Calculated change in volume per atom and substitution energy for point defects in crystals that contain caesium

This table gives calculated change in volume per atom and substitution energy for 12 point defects in crystals that contain caesium. All values come from PBEsol calculations that we run in VASP 6.6.1.

| crystal | crystal structure | defect | change in volume (%) | substitution energy (eV) |
|---|---|---|---|---|
| CsF | rock salt | K-doped, cell of 32 atoms | -1.66 | 0.07 |
| Cs2SnI6 | Fm-3m | Ta-doped, cell of 36 atoms | -0.44 | -0.68 |
| Cs2PtBr6 | Fm-3m | In-doped, cell of 36 atoms | -0.14 | -1.01 |
| Cs2CdSe2O6 | R-3m | Zn-doped, cell of 44 atoms | -1.77 | -0.12 |
| Cs2PbO3 | Cmc2_1 | Sn-doped, cell of 36 atoms | -0.92 | -2.25 |
| CsMo3S3 | P6_3/m | Ti-doped, cell of 28 atoms | 0.19 | -0.54 |
| Cs6ZnSnS6 | Cm | Cl-doped, cell of 28 atoms | 0.67 | -0.16 |
| CsAgBr2 | Cmcm | Te-doped, cell of 32 atoms | 0.95 | 1.74 |
| CsRb3 | Fm-3m | Ba-doped, cell of 32 atoms | -1.98 | 0.61 |
| CsKH2F4 | I422 | Ba-doped, cell of 32 atoms | 6.94 | 0.69 |
| Cs2PdBr4 | P4/mmm | S-doped, cell of 28 atoms | -0.69 | 2.06 |
| CsRbInAgBr6 | F-43m | Ca-doped, cell of 40 atoms | 2.77 | -4.20 |

The substitution energy does not follow the change in volume per atom in any clear way here. Ba-doped CsKH2F4 has the largest change in volume per atom in the table (6.94 %), and Ba-doped CsRb3 has the smallest change in volume per atom (-1.98 %).

These energies describe neutral defects, with atoms exchanged with the pure elements.